## Volume per atom and band gap of crystals that contain cadmium

The table lists the volume per atom and band gap of 13 crystals that contain cadmium, calculated with r2SCAN in VASP. The mean atomic mass requires no calculation beyond the formula, so it is not a computed result.

| crystal | volume per atom (Å³) | mean atomic mass (u) | band gap (eV) |
|---|---|---|---|
| BeCd3SeS3 (R3m) | 23.0 | 65.2 | 1.97 |
| Mg3Zn2Cd3Se8 (Pm) | 26.3 | 73.3 | 1.79 |
| Cd2SiSnP4 (I-4) | 23.3 | 61.9 | 1.59 |
| ZnCd3SeS3 (R3m) | 24.7 | 72.2 | 1.54 |
| Mg2ZnCd3Te2Se4 (Cm) | 28.9 | 85.2 | 1.32 |
| Zn2CdHgS4 (Cm) | 22.5 | 71.5 | 1.29 |
| Cd2TeSe (C2) | 32.0 | 107.8 | 0.96 |
| Cd4HgSe5 (Imm2) | 29.1 | 104.5 | 0.62 |
| CdSnPbSe3 (P3m1) | 26.6 | 112.5 | 0.39 |
| Mg5Cd (P-62m) | 21.7 | 39.0 | 0.00 |
| Cd4TeSeS2 (Pmmm) | 23.1 | 90.0 | 0.00 |
| LiLaCdSb2 (Pmmm) | 26.3 | 100.4 | 0.00 |
| HgCdTe2 (P-6m2) | 35.3 | 142.1 | 0.00 |

As a rule, the crystals with the larger volume per atom are also those whose mean atomic mass is higher. The trend does not hold everywhere. Compared with Cd4TeSeS2, Mg3Zn2Cd3Se8 has a larger volume per atom (26.3 Å³ against 23.1 Å³), but its mean atomic mass is lower (73.3 u against 90.0 u). Among these crystals, the volume per atom is largest for HgCdTe2 and smallest for Mg5Cd, at 35.3 Å³ and 21.7 Å³ respectively. The 4 crystals that contain tellurium have a mean volume per atom of 29.8 Å³, compared with 24.8 Å³ for the others. Whether every one of these crystals can actually be made is not something these calculations reveal. Some are known only on paper.